### The bulk modulus, volume per atom and density of crystals of three elements

For 7 crystals of three elements, the bulk modulus, volume per atom and density were calculated with optB88-vdW using SIESTA, and the results are collected in the following table. Of the quantities in the table, the mean atomic mass is the one that follows from the formula rather than from a calculation.

| crystal | structure | bulk modulus (GPa) | mean atomic mass (u) | volume per atom (Å³) | density (g/cm³) |
|---|---|---|---|---|---|
| SrZnO2 | P4/mmm | 104 | 46.25 | 14.17 | 5.42 |
| Zn3CdO4 | Pm-3m | 169 | 46.57 | 10.98 | 7.04 |
| Ca3SnO | Pm-3m | 59 | 50.99 | 22.33 | 3.79 |
| SnSO | P2_13 | 89 | 55.59 | 16.81 | 5.49 |
| SrTaO3 | cubic perovskite | 190 | 63.31 | 13.29 | 7.91 |
| KHgCl3 | cubic perovskite | 34 | 69.21 | 30.21 | 3.80 |
| LiMgBi | P4/nmm | 35 | 80.08 | 23.81 | 5.58 |

Of the crystals listed, KHgCl3 has the largest volume per atom (30.21 Å³), while the smallest volume per atom belongs to Zn3CdO4 (10.98 Å³). On the whole, the volume per atom runs against the bulk modulus, with crystals of higher bulk modulus mostly showing a smaller volume per atom. Comparing SrTaO3 with Zn3CdO4 shows a departure from the tendency: SrTaO3 has the higher bulk modulus (190 GPa versus 169 GPa) but the larger volume per atom (13.29 Å³ versus 10.98 Å³).